Band gaps in a set of crystals of space group P6_3mc

Calculations with r2SCAN in VASP 6.6.1 provide the band gaps of 10 crystals of space group P6_3mc, which are given in the table below. Before the present calculations, all structures were relaxed with r2SCAN+D3(BJ). The mean atomic mass is included for reference. It is derived from the formula, not from the calculations.

```
crystal  band gap (eV)  mean atomic mass (u)
PtTeSe             0.0                133.88
ReTeSe             0.0                130.93
WTeSe              0.9                130.14
SnTe2              0.0                124.64
In2SbI             0.7                119.58
SnSe2              0.8                 92.22
MoPI               0.0                 84.61
SnSeS              1.1                 76.58
SnS2               1.6                 60.94
SnO2               2.4                 50.24
```

In general, a larger band gap goes together with a lower mean atomic mass. Not every pair follows this pattern. For WTeSe the band gap is 0.9 eV and for MoPI it is 0.0 eV, so WTeSe has the larger band gap, yet the mean atomic mass of WTeSe, 130.14 u, is higher than the 84.61 u of MoPI. Separating the 4 crystals that contain tellurium from the others gives mean band gaps of 0.2 eV and 1.1 eV, respectively.